A table of lattice parameter a, maximum zone-centre phonon frequency without LO shift and minimum optical phonon frequency for crystals of space group P-3m1 that contain carbon

We calculated the lattice parameter a, maximum zone-centre phonon frequency without LO shift and minimum optical phonon frequency for 6 crystals of space group P-3m1 that contain carbon and collected the results in the table below. The method was rVV10, and the program was the unnamed code.

\begin{tabular}{lrrr}
\hline
crystal & a (Å) & max. phonon at Γ, no LO shift (cm⁻¹) & min. optical phonon at Γ (cm⁻¹) \\
\hline
Co2CCl2 & 3.1498 & 466.0 & -110 \\
InHgB2C2 & 2.8289 & 762.8 & -89 \\
NaHgB2C2 & 2.8015 & 775.9 & -33 \\
Ga2CCl2 & 3.3299 & 460.9 & 56 \\
Sc2CCl2 & 3.4512 & 577.6 & 123 \\
Ti2CCl2 & 3.2470 & 582.9 & 139 \\
\hline
\end{tabular}

When we sorted the crystals by maximum zone-centre phonon frequency without LO shift, the lattice parameter a mostly went the other way: where the maximum zone-centre phonon frequency without LO shift was higher, the lattice parameter a was usually smaller. Not all crystals followed this. Compared with Co2CCl2, Sc2CCl2 had a higher maximum zone-centre phonon frequency without LO shift, 577.6 cm⁻¹ against 466.0 cm⁻¹, and still a larger lattice parameter a, 3.4512 Å against 3.1498 Å. The largest lattice parameter a in the table belonged to Sc2CCl2, with 3.4512 Å, and the smallest to NaHgB2C2, with 2.8015 Å. In the table above, a negative phonon frequency stood for an imaginary frequency. Such a value showed that the structure was not stable in this form.